## Maximum atomic spin moment and maximum gap near the Fermi level of cadmium vacancies

In this example, 10 cadmium vacancies are compared. Their maximum atomic spin moment and maximum gap near the Fermi level were calculated with PBEsol, using GPAW.

| crystal | crystal structure | defect | max. spin moment of an atom (μB) | max. gap near the Fermi level (eV) |
|---|---|---|---|---|
| Zn3Cd3Se2S4 | P3m1 | Cd vacancy (site 3 of 3), cell of 35 atoms | 0.009 | 0.98 |
| Zn3Cd3SeS5 | P3m1 | Cd vacancy (site 1 of 3), cell of 35 atoms | 0.047 | 1.06 |
| CdCl2 | – | Cd vacancy, sheet, cell of 35 atoms | 0.086 | 3.97 |
| Rb2CdCl4 | I4/mmm | Cd vacancy, cell of 34 atoms | 0.108 | 3.40 |
| MgZnCdO3 | P3m1 | Cd vacancy, cell of 23 atoms | 0.164 | 1.40 |
| MgZnCd2O4 | Pm | Cd vacancy (site 2 of 2), cell of 31 atoms | 0.187 | 0.75 |
| MgZn2CdO4 | Pm | Cd vacancy, cell of 31 atoms | 0.201 | 1.04 |
| CdSO4 | Pmn2_1 | Cd vacancy, cell of 23 atoms | 0.213 | 3.51 |
| AlInCdO4 | Cm | Cd vacancy, −1.6% biaxial strain in the (11-20) plane, cell of 27 atoms | 0.236 | 1.35 |
| CdPtF6 | R-3 | Cd vacancy, cell of 31 atoms | 0.309 | 1.76 |

The maximum atomic spin moment ranges from 0.009 μB for the Cd vacancy in Zn3Cd3Se2S4 to 0.309 μB for the Cd vacancy in CdPtF6. If the maximum atomic spin moment and the maximum gap near the Fermi level of the crystals are compared, no clear pattern is found. The table can be split into the 3 crystals that contain sulfur and the rest. The mean maximum atomic spin moment is 0.090 μB for the first group and 0.184 μB for the second.